Below are mean nearest-neighbour distance and maximum zone-centre phonon frequency without LO shift for 10 crystals that contain aluminium, as obtained from calculations with PBEsol in Quantum ESPRESSO 7.5.

| crystal | structure | mean nearest-neighbour distance (Å) | max. phonon at Γ, no LO shift (cm⁻¹) |
|---|---|---|---|
| AlInO2 | P6_3/mmc | 2.0113 | 667 |
| Al4AsP3 | R3m | 2.3765 | 455 |
| AlGa3P4 | Pmm2 | 2.3559 | 443 |
| Al5AsP4 | Imm2 | 2.3748 | 443 |
| TiAlIrRu | P4mm | 2.5986 | 408 |
| HgAl2Se4 | I-4 | 2.4394 | 375 |
| Al3Rh | Cu3Au type | 2.7163 | 369 |
| Al2Ru3Mo3 | R32 | 2.4847 | 344 |
| TiAl | P4/mmm | 2.7963 | 312 |
| TaAl | Cmmm | 2.7986 | 309 |

Maximum zone-centre phonon frequency without LO shift and mean nearest-neighbour distance tend to move in opposite directions here. Crystals with a higher maximum zone-centre phonon frequency without LO shift mostly show a smaller mean nearest-neighbour distance. Al4AsP3 and AlGa3P4 do not follow this tendency. Al4AsP3 has the higher maximum zone-centre phonon frequency without LO shift (455 cm⁻¹ against 443 cm⁻¹), but its mean nearest-neighbour distance is larger (2.3765 Å against 2.3559 Å). Of all entries, AlInO2 shows the highest maximum zone-centre phonon frequency without LO shift (667 cm⁻¹) and TaAl the lowest (309 cm⁻¹).